This table presents the bulk modulus, Young's modulus and Debye temperature of 15 crystals that contain ruthenium. The values were computed with PET-OMat-S using UPET 0.3.1. Not every crystal considered here is necessarily one that can be made, because calculations of this kind do not show this, and some exist only on paper.

```
crystal,structure,bulk modulus (GPa),Young's modulus (GPa),elastic Debye temperature (K)
RuB2,Fddd,291,445,772.5
TaV4RuO12,Cmmm,202,251,614.9
Al2Ru,I4/mmm,167,266,573.7
NiRuSi2,Pmn2_1,190,248,527.2
Ni7RuSi4,C2/m,206,196,460.4
Co2NiRuSi8,P2/m,163,133,434.6
Co3Pd2RuSi3,Amm2,201,205,434.0
TaCoRhRu,Pmmm,245,322,424.6
Ni2Cu2Ru,I4/mmm,188,177,382.4
LaFeRu2O6,R3,169,122,373.1
Al3NiCuRu,Amm2,157,117,365.9
Ru2PbAs2H2O10,C2/m,86,95,361.1
Zr2NiRuSi2,R-3m,132,115,335.8
TiRuS4,Cmmm,94,70,314.5
ThRu2,cubic Laves,163,20,92.1
```

The Young's modulus ranges from 20 GPa for ThRu2 to 445 GPa for RuB2. A higher Debye temperature is usually accompanied by a higher Young's modulus in this table. Not every crystal fits. NiRuSi2 has a higher Debye temperature than TaCoRhRu (527.2 K against 424.6 K), but a lower Young's modulus (248 GPa against 322 GPa).